### Minimum optical phonon frequency and formation energy of crystals that contain platinum

For 15 crystals that contain platinum, minimum optical phonon frequency and formation energy were calculated with SevenNet-l3i5 using SevenNet 0.13.0. The results are given below.

\begin{tabular}{lrrr}
\hline
crystal & structure & min. optical phonon at Γ (cm⁻¹) & formation energy (eV/atom) \\
\hline
Pt2Si3 & P-3m1 & 25.2 & -0.453 \\
Ni3PdPt2Si6 & P4mm & 47.6 & -0.502 \\
LiGa2Pt & Heusler & 105.8 & -0.618 \\
V6FePt & Pm-3 & 111.2 & -0.295 \\
CoPtIr2Si4 & Pm & 50.7 & -0.643 \\
Pd3PtSiGe3 & Pm & 53.6 & -0.497 \\
In8CdPt & C222 & 23.4 & -0.139 \\
Ti2NiPtSi2 & Pmn2\_1 & 88.4 & -0.937 \\
PdPt2Si3 & P4mm & 35.8 & -0.549 \\
Ni3Pt2RuSi3 & Amm2 & 78.3 & -0.648 \\
Nb2NiPtSi2 & P2\_1/m & 74.1 & -0.786 \\
PtSi4 & Ccce & 81.0 & -0.126 \\
Ni4PtGe & P-6m2 & -67.0 & -0.082 \\
CoNi2Pt3 & C2/m & 80.4 & -0.032 \\
Co2NiPtP2 & P-62m & -134.1 & -0.378 \\
\hline
\end{tabular}

Formation energy ranges from −0.937 eV/atom for Ti2NiPtSi2 to −0.032 eV/atom for CoNi2Pt3. From these data, no systematic connection between formation energy and minimum optical phonon frequency can be stated. Averaged over the 9 crystals that contain silicon, the formation energy is −0.571 eV/atom. Averaged over the rest, it is −0.257 eV/atom.

Phonon frequencies are tabulated in the usual convention, with imaginary frequencies entered as negative numbers. Any negative entry therefore marks the structure as unstable in its present form. Whether each of these crystals can actually be made is not determined by such calculations. Some are known only on paper.